# Crystals of space group P3m1, calculated volume per atom and formation energy

For 10 crystals of space group P3m1, the volume per atom and formation energy were calculated with rev-vdW-DF2 using VASP. The results are given below. The column of mean atomic mass follows from composition alone.

```
crystal	volume per atom (Å³)	mean atomic mass (u)	formation energy (eV/atom)
ScAlB2N4	8.7	18.70	-0.71
Ga3B2SbN6	11.7	36.38	0.15
Mg2ZnSnO5	11.9	34.74	-2.03
Ti2W2TeSe7	21.8	95.32	-0.71
MoSnSe3S	22.2	80.61	-0.33
RePbSe2S2	22.4	102.58	0.00
WMo3Te5Se3	23.5	112.22	-0.36
Hf2TeSeS2	24.5	104.61	-1.22
ReSnTe4	28.3	135.89	0.16
Sn2Te3Se	30.6	116.53	-0.08
```

Sn2Te3Se shows the largest volume per atom, 30.6 Å³, while ScAlB2N4 shows the smallest volume per atom, 8.7 Å³. The mean atomic mass is mostly higher where the volume per atom is larger, though not in every case. The tendency does not hold for Mg2ZnSnO5 and Ga3B2SbN6. Although Mg2ZnSnO5 has the larger volume per atom, 11.9 Å³ compared with 11.7 Å³, its mean atomic mass of 34.74 u is lower than the 36.38 u of Ga3B2SbN6. The 5 crystals that contain tellurium have a mean volume per atom of 25.7 Å³, the others one of 15.4 Å³.